The table lists the band gap and effective electron mass of 7 crystals that contain tin, which we calculate with PW91 in PySCF. We first relax all structures with PBE and then run the calculations on them. The column for the mean atomic mass follows from each formula and needs no calculation.

| crystal | structure | band gap (eV) | mean atomic mass (u) | electron mass (mₑ) |
|---|---|---|---|---|
| Cs2Sn2Br3Cl3 | Pmmm | 0.6 | 84.93 | 0.122 |
| Cs2Sn2Br3Cl3 | P4mm | 0.6 | 84.93 | 0.149 |
| Si5Sn | P31m | 0.3 | 43.19 | 0.281 |
| Si4SnC5 | P3m1 | 1.0 | 29.11 | 0.332 |
| Cs2SnI3Cl3 | R3m | 0.9 | 96.84 | 0.370 |
| Cs4SnS4 | P-43m | 2.1 | 86.51 | 0.449 |
| Si3SnS8 | C2 | 2.2 | 38.29 | 0.612 |

Si3SnS8 gives the largest band gap, 2.2 eV. At the other end, Si5Sn gives 0.3 eV. Crystals with a larger band gap mostly have a larger effective electron mass as well.

A comparison of Cs2Sn2Br3Cl3 (Pmmm) and Si5Sn runs against this tendency. Cs2Sn2Br3Cl3 (Pmmm) has the larger band gap of the two (0.6 eV against 0.3 eV), while its effective electron mass (0.122 mₑ) is smaller than that of Si5Sn (0.281 mₑ). Averaging over the 3 crystals that contain chlorine, we obtain a band gap of 0.7 eV. The remaining crystals average 1.4 eV.

As a rule, PW91 gives band gaps below the measured ones.